Shortest interatomic distance and minimum direct gap of crystals of two elements

This table contains calculated values of shortest interatomic distance and minimum direct gap for 16 crystals of two elements. The calculations used r2SCAN+rVV10 and were carried out in the unnamed code.

```
crystal     structure  shortest distance (Å)  minimum direct gap (eV)
HfO2        CdI2 type                  2.096                     5.42
BN           P6_3/mmc                  1.443                     5.18
BN               Fmm2                  1.443                     5.13
CrCl3             R-3                  2.345                     2.50
GaS          P6_3/mmc                  2.328                     2.24
MoS2     3R-MoS2 type                  2.403                     1.79
MoS2     2H-MoS2 type                  2.403                     1.74
WSe2     2H-MoS2 type                  2.530                     1.61
HfS3           P2_1/m                  2.080                     1.50
PbS              Cmcm                  2.683                     1.49
CrI3        BiI3 type                  2.728                     1.45
SnSe         GeS type                  2.757                     1.18
PtS2        CdI2 type                  2.389                     1.05
HgI2     2H-MoS2 type                  3.064                     0.75
SiS2     2H-MoS2 type                  2.359                     0.69
TiS2        CdI2 type                  2.419                     0.61
```

A larger minimum direct gap is mostly accompanied by a smaller shortest interatomic distance. Compare WSe2 (minimum direct gap 1.61 eV, shortest interatomic distance 2.530 Å) with SiS2 (minimum direct gap 0.69 eV, shortest interatomic distance 2.359 Å). Here the crystal with the larger minimum direct gap has the larger shortest interatomic distance.